The band gaps of the 16 crystals that contain zinc in the following table are calculated values, obtained with revPBE as implemented in Quantum ESPRESSO. The geometries were taken from an earlier relaxation with PBEsol. The column of mean atomic masses is taken from the formulas and does not come from the calculations.

| crystal | structure | band gap (eV) | mean atomic mass (u) |
|---|---|---|---|
| Mg3ZnO4 | Pm-3m | 2.436 | 25 |
| Mg3ZnO4 | P4/mmm | 2.778 | 25 |
| Mg3ZnO4 | Cmmm | 3.551 | 25 |
| MgZnO2 | P3m1 | 1.940 | 30 |
| Mg2Zn3O5 | Imm2 | 1.578 | 32 |
| ZnO | wurtzite | 1.032 | 41 |
| ZnCo2S4 | spinel | 0.691 | 44 |
| ZnS | wurtzite | 2.450 | 49 |
| Zn2PI | R3m | 1.006 | 72 |
| ZnSe | wurtzite | 1.506 | 72 |
| ZnSnAsP | I2_12_12_1 | 0.460 | 72 |
| Zn6TeSe5 | P3m1 | 0.646 | 76 |
| ZnTe | wurtzite | 1.477 | 96 |
| ZnAg3 | Cu3Au type | 0.000 | 97 |
| ZnHgSe2 | P3m1 | 0.000 | 106 |
| LaZn2Pt3 | Cmmm | 0.000 | 142 |

The mean atomic mass and the band gap tend to move in opposite directions: where the mean atomic mass is higher, the band gap is mostly smaller. ZnS and Mg2Zn3O5 go against this: ZnS has the higher mean atomic mass of the two (49 u against 32 u), yet its band gap is larger (2.450 eV against 1.578 eV). The 5 crystals that contain magnesium have a mean band gap of 2.457 eV, while the remaining ones average 0.843 eV. ZnTe and ZnAg3 have nearly the same mean atomic mass, 96 u and 97 u, but clearly different values of the band gap, 1.477 eV and 0.000 eV. Measured band gaps are usually larger than the ones revPBE gives.